We used UPET with PET-OMAD-S to calculate the volume per atom and density of 11 crystals of space group Pmm2. The table shows what came out. Only the mean atomic mass is not a calculated result here. It follows from the formula alone.

```
crystal       volume per atom (Å³)  mean atomic mass (u)  density (g/cm³)
BaSrHf2O6                     14.0                 67.79             8.02
Ba2TiPbO6                     14.4                 62.57             7.23
GeSn2Pb                       33.2                129.31             6.47
W3MoO12                       13.9                 52.47             6.26
Cd3AsP                        24.1                 88.63             6.10
Zr4TeO7                       14.1                 50.37             5.95
Ga3InSb4                      30.0                101.38             5.62
AlGa2InSbAs3                  25.4                 78.47             5.14
ZrTi2VSi4                     15.0                 43.78             4.86
SiGeSn                        25.4                 73.14             4.79
Al2InBN4                      10.5                 29.45             4.64
```

The largest volume per atom we found belongs to GeSn2Pb, at 33.2 Å³. The smallest belongs to Al2InBN4, at 10.5 Å³. Most of the time, the crystals whose mean atomic mass is higher are also the ones whose volume per atom is larger.

BaSrHf2O6 and ZrTi2VSi4 depart from this pattern. The mean atomic mass is higher for BaSrHf2O6 (67.79 u) than for ZrTi2VSi4 (43.78 u), yet the volume per atom of BaSrHf2O6, at 14.0 Å³, is smaller than the 15.0 Å³ found for ZrTi2VSi4. On average, the volume per atom is 14.1 Å³ for the 4 crystals that contain oxygen and 23.4 Å³ for the rest.